# Densities of crystals of three elements

This page collects calculated densities for 13 crystals of three elements. The calculations used LDA in CP2K. Mean atomic masses were not calculated. They were taken from the formulas. LDA usually gives volumes slightly smaller than measured. Densities therefore come out slightly too high.

```
crystal   structure  mean atomic mass (u)  density (g/cm³)
Al4AsN3        P3m1                 28.11            3.616
B3AsP2           Cm                 28.22            3.930
CaMoO4       I4_1/a                 33.34            4.485
CdCN2         I-42d                 38.11            3.968
InBN2         P-62m                 38.41            5.346
GaInO3          R3c                 46.51            7.112
Ga2PBr          R3m                 62.58            4.182
CdSn3S4       Pm-3m                 74.60            5.596
Cd2SeS           Cm                 83.96            5.375
ZnPbSe2          Cm                107.63            6.814
Cd4Te3Se       Pmm2                113.93            5.920
SiSnPb         C2/m                118.00            7.513
CdSnTe2        R-3m                121.58            7.101
```

A higher mean atomic mass mostly goes with a higher density here. The tendency does not hold for Cd2SeS compared with GaInO3. Cd2SeS has the higher mean atomic mass, 83.96 u against 46.51 u. Its density of 5.375 g/cm³ is still lower than the 7.112 g/cm³ of GaInO3. Why is Cd2SeS less dense than GaInO3 when its atoms are heavier? Its atoms take up more room. The volume per atom is 25.942 Å³ for Cd2SeS and 10.858 Å³ for GaInO3. Since density is mass over volume per atom, that is the full explanation. Another exception is Ga2PBr compared with InBN2. The higher mean atomic mass belongs to Ga2PBr, with 62.58 u versus 38.41 u for InBN2. The density of Ga2PBr is still lower, at 4.182 g/cm³ versus 5.346 g/cm³ for InBN2. The atoms of Ga2PBr are heavier than those of InBN2. Even so, Ga2PBr is less dense. Each atom of Ga2PBr takes up 24.849 Å³, while each atom of InBN2 takes up 11.930 Å³. The larger volume per atom fully accounts for the lower density. SiSnPb has the highest density here (7.513 g/cm³). Al4AsN3 has the lowest (3.616 g/cm³).